Elastic constant C12, lattice parameter a, Debye temperature and longitudinal speed of sound of crystals of space group P-4m2 that contain nickel

The elastic constant C12, lattice parameter a, Debye temperature and longitudinal speed of sound of 9 crystals of space group P-4m2 that contain nickel are collected here. Each value is the result of a calculation with MACE-MPA-0 in MACE.

| crystal | C12 (GPa) | a (Å) | elastic Debye temperature (K) | longitudinal speed of sound (km/s) |
|---|---|---|---|---|
| Fe2Ni3Au3 | 151 | 3.8058 | 275 | 4.20 |
| Mn2Ni3Cu3 | 126 | 3.6389 | 427 | 5.48 |
| MnCo3Ni3Pt | 138 | 3.6232 | 450 | 5.49 |
| Co3Ni3CuPt | 146 | 3.6283 | 451 | 5.61 |
| Mn2Ni3Rh3 | 157 | 3.7064 | 455 | 5.83 |
| MnFeCo2Ni4 | 129 | 3.5841 | 501 | 6.10 |
| FeCo4Ni3 | 152 | 3.5435 | 506 | 6.16 |
| Mn2Co3Ni3 | 130 | 3.5776 | 506 | 6.07 |
| CrFe2Co2Ni7 | 152 | 3.5611 | 526 | 6.37 |

The longitudinal speed of sound ranges from 4.20 km/s for Fe2Ni3Au3 to 6.37 km/s for CrFe2Co2Ni7. Where the longitudinal speed of sound is higher, the Debye temperature is mostly higher too. Compare MnFeCo2Ni4 with Mn2Co3Ni3. With 6.10 km/s against 6.07 km/s, MnFeCo2Ni4 has the higher longitudinal speed of sound. Its Debye temperature, however, is lower, at 501 K against 506 K. Taken as a group, the 6 crystals that contain cobalt have a mean longitudinal speed of sound of 5.97 km/s. The remaining crystals have a mean of 5.17 km/s.